Results for crystals that contain manganese: elastic constant C33, bulk modulus and elastic constant C44

For 16 crystals that contain manganese I computed the elastic constant C33, bulk modulus and elastic constant C44 with MACE-MPA-0 in MACE. The table gives the results.

| crystal | structure | C33 (GPa) | bulk modulus (GPa) | C44 (GPa) |
|---|---|---|---|---|
| MnFe3Co2 | P-3m1 | 356.83 | 167.14 | 74.2 |
| MnFeCo9Pt | P3m1 | 320.03 | 166.84 | 69.0 |
| MnFeNiPt | R3m | 276.63 | 132.53 | 59.4 |
| Zr2Mn3Fe3N2 | P-4m2 | 242.40 | 146.83 | 59.7 |
| Mn2CoNi | P4/mmm | 231.21 | 161.29 | 127.4 |
| Mn2Ni3Pd3 | P-4m2 | 225.38 | 156.95 | 93.2 |
| Mn2Au3Rh3 | P-4m2 | 215.17 | 160.93 | 76.3 |
| Mg4MnO5 | I4/mmm | 203.40 | 137.52 | 107.3 |
| MnCo3 | P4/mmm | 199.37 | 155.87 | 132.9 |
| Ti2MnAl2FePt2 | P-4m2 | 194.23 | 168.19 | 105.1 |
| Mn2GaTlNi4 | R-3m | 159.76 | 126.64 | 43.7 |
| MnZnAlCu | P4mm | 134.64 | 119.95 | 90.3 |
| Mn3Cu3SbP2 | P-6 | 109.74 | 68.82 | 25.0 |
| YMnBi2 | I4/mmm | 79.84 | 56.93 | 16.8 |
| Mn2GaAgTe4 | I-42m | 48.26 | 38.43 | 18.4 |
| NaMnP | P4/nmm | 32.34 | 38.13 | 29.2 |

- As a tendency, I see a higher elastic constant C44 in the crystals whose bulk modulus is higher.
- MnFeCo9Pt and Mg4MnO5 go against this. MnFeCo9Pt has the higher bulk modulus of the two (166.84 GPa against 137.52 GPa), but its elastic constant C44 of 69.0 GPa is lower than the 107.3 GPa of Mg4MnO5.
- The highest elastic constant C44 I found is that of MnCo3 (132.9 GPa). The lowest elastic constant C44 is that of YMnBi2 (16.8 GPa).